The table lists the minimum direct gaps of 14 crystals that contain oxygen, calculated with AM05 in SIESTA. The crystal structures were relaxed beforehand with a different method, PBEsol. The mean atomic mass is not a calculated result but follows from the formula.

```json
[
  {"crystal": "HfTiPb2O6", "structure": "P4/mmm", "mean atomic mass (u)": 73.7, "minimum direct gap (eV)": 1.649},
  {"crystal": "Ba2TaBiO6", "structure": "Amm2", "mean atomic mass (u)": 76.1, "minimum direct gap (eV)": 0.771},
  {"crystal": "ScBiO3", "structure": "cubic perovskite", "mean atomic mass (u)": 60.4, "minimum direct gap (eV)": 0.986},
  {"crystal": "LuYO3", "structure": "P6_3/mmc", "mean atomic mass (u)": 62.4, "minimum direct gap (eV)": 3.217},
  {"crystal": "HfSnO4", "structure": "R-3m", "mean atomic mass (u)": 60.2, "minimum direct gap (eV)": 2.730},
  {"crystal": "Y3TaO7", "structure": "Cmcm", "mean atomic mass (u)": 50.9, "minimum direct gap (eV)": 3.505},
  {"crystal": "In2O3", "structure": "R-3c", "mean atomic mass (u)": 55.5, "minimum direct gap (eV)": 1.166},
  {"crystal": "TaSn2BiO6", "structure": "Amm2", "mean atomic mass (u)": 72.3, "minimum direct gap (eV)": 2.177},
  {"crystal": "K3Mo2IO7", "structure": "P6_3/mmc", "mean atomic mass (u)": 42.2, "minimum direct gap (eV)": 2.669},
  {"crystal": "InHO2", "structure": "Pmn2_1", "mean atomic mass (u)": 37.0, "minimum direct gap (eV)": 1.997},
  {"crystal": "ScBiO3", "structure": "Pnma", "mean atomic mass (u)": 60.4, "minimum direct gap (eV)": 2.813},
  {"crystal": "TiO2", "structure": "P4_2/mnm", "mean atomic mass (u)": 26.6, "minimum direct gap (eV)": 1.810},
  {"crystal": "Sr3Hf2SnO9", "structure": "P4/mmm", "mean atomic mass (u)": 58.8, "minimum direct gap (eV)": 3.208},
  {"crystal": "TaPb2BiO6", "structure": "Amm2", "mean atomic mass (u)": 90.0, "minimum direct gap (eV)": 1.863}
]
```

Across the table, knowing the mean atomic mass of a crystal says little about its minimum direct gap. With 60.4 u and 60.2 u, the mean atomic mass of ScBiO3 (cubic perovskite) and HfSnO4 is almost equal. Their minimum direct gap differs clearly, 0.986 eV for ScBiO3 (cubic perovskite) and 2.730 eV for HfSnO4.